I calculated the density, band gap and mean nearest-neighbour distance of 6 crystals of space group P-4 with PBE, using CP2K 2026.2, and the values are collected below.

```
crystal     density (g/cm³)  band gap (eV)  mean nearest-neighbour distance (Å)
MgGeAsP                 3.5          0.948                                2.462
Pd8PI                   9.9          0.000                                2.421
Zn4Si3GeP8              3.5          1.382                                2.306
MgZn8SnO10              5.2          0.824                                2.029
Zn4Si3GeN8              5.1          2.767                                1.846
Ta3VO10                 6.4          2.138                                1.793
```

- Zn4Si3GeN8 has the largest band gap in the table (2.767 eV), and Pd8PI has the smallest band gap (0.000 eV).
- As a tendency, the crystals whose mean nearest-neighbour distance is larger have a smaller band gap.
- This does not hold for MgGeAsP and Pd8PI. With 2.462 Å against 2.421 Å, MgGeAsP has the larger mean nearest-neighbour distance, yet its band gap is larger: 0.948 eV against 0.000 eV.
- For the 3 crystals that contain phosphorus, the band gap averages 0.777 eV, while the others average 1.910 eV.